Crystals of space group I4/mmm: maximum zone-centre phonon frequency without LO shift, transverse speed of sound and elastic constant C13

Here are 16 crystals of space group I4/mmm, and for each one we've got the maximum zone-centre phonon frequency without LO shift, transverse speed of sound and elastic constant C13, computed with PET-MAD-S 1.6 using UPET 0.3.1.

| crystal | max. phonon at Γ, no LO shift (cm⁻¹) | transverse speed of sound (km/s) | C13 (GPa) |
|---|---|---|---|
| SnPb2TeSe2 | 109.30 | 1.3 | 12 |
| TaPd8 | 203.34 | 2.2 | 142 |
| TaV6 | 243.13 | 1.8 | 101 |
| WGe2 | 264.77 | 3.4 | 82 |
| YSc2InP4 | 332.72 | 3.4 | 42 |
| NbAl3 | 348.44 | 4.6 | 54 |
| YNi2Si2 | 368.75 | 3.5 | 103 |
| YPd2Si2 | 449.30 | 2.8 | 109 |
| Sc2InN3 | 580.85 | 4.8 | 119 |
| Sc3AlN4 | 612.36 | 6.3 | 113 |
| Y2Sc2InN5 | 634.50 | 4.6 | 89 |
| Y2Sc3N5 | 637.79 | 5.3 | 71 |
| Hf4CN2 | 638.61 | 3.3 | 77 |
| Sc2GaN3 | 658.96 | 5.3 | 134 |
| TiNb2CN2 | 691.25 | 4.2 | 98 |
| Sc2AlN3 | 730.95 | 6.4 | 110 |

In most cases, a crystal with a higher maximum zone-centre phonon frequency without LO shift also has a higher transverse speed of sound. Hf4CN2 and NbAl3 don't follow the trend. The maximum zone-centre phonon frequency without LO shift of Hf4CN2 is 638.61 cm⁻¹, that of NbAl3 348.44 cm⁻¹, yet Hf4CN2 has the lower transverse speed of sound: 3.3 km/s against 4.6 km/s. Sc2AlN3 has the highest transverse speed of sound here, 6.4 km/s. At the other end is SnPb2TeSe2, with 1.3 km/s. In the series Sc2AlN3 6.4 km/s, Sc2GaN3 5.3 km/s, Sc2InN3 4.8 km/s, one element moves down its group, and transverse speed of sound decreases every time.